Calculated defect formation energy and maximum shift of a host atom of hydrogen interstitials

Using Quantum ESPRESSO with PBEsol, the defect formation energy and maximum shift of a host atom were computed for 12 hydrogen interstitials. The table below summarises the results.

| crystal | crystal structure | defect | defect formation energy (eV) | max. shift of a host atom (Å) |
|---|---|---|---|---|
| HfB2 | P6/mmm | H interstitial, +1.6% biaxial strain in the (0001) plane, cell of 25 atoms | 1.49 | 0.0 |
| Zr2NiPdSn2 | R3m | H interstitial, cell of 25 atoms | 0.47 | 0.1 |
| Zr2HfN3 | I4/mmm | H interstitial, cell of 31 atoms | 1.27 | 0.1 |
| Au2O3 | Fdd2 | H interstitial, cell of 31 atoms | −0.61 | 0.1 |
| NbSi2 | P6_222 | H interstitial, cell of 28 atoms | 0.56 | 0.1 |
| InN | rock salt | H interstitial, cell of 33 atoms | 0.97 | 0.2 |
| ZnGeN2 | P3m1 | H interstitial, cell of 37 atoms | 0.51 | 0.2 |
| Ba3SrSi8 | R32 | H interstitial, cell of 25 atoms | 0.08 | 0.3 |
| ScAl2N3 | Immm | H interstitial, cell of 31 atoms | 2.28 | 0.3 |
| In6As5P | P3m1 | H interstitial, cell of 37 atoms | 1.26 | 0.5 |
| SiGeO4 | Pc | H interstitial, cell of 25 atoms | 1.61 | 0.6 |
| Si5Ge3C2 | R3m | H interstitial, cell of 31 atoms | −0.17 | 0.9 |

Of the crystals in the table, the H interstitial in ScAl2N3 had the highest defect formation energy, at 2.28 eV, and the H interstitial in Au2O3 the lowest, at −0.61 eV. Across these crystals, the defect formation energy varied without any evident pattern with respect to the maximum shift of a host atom. The defects carried no charge, and their energies were taken relative to the pure elements with which atoms were exchanged.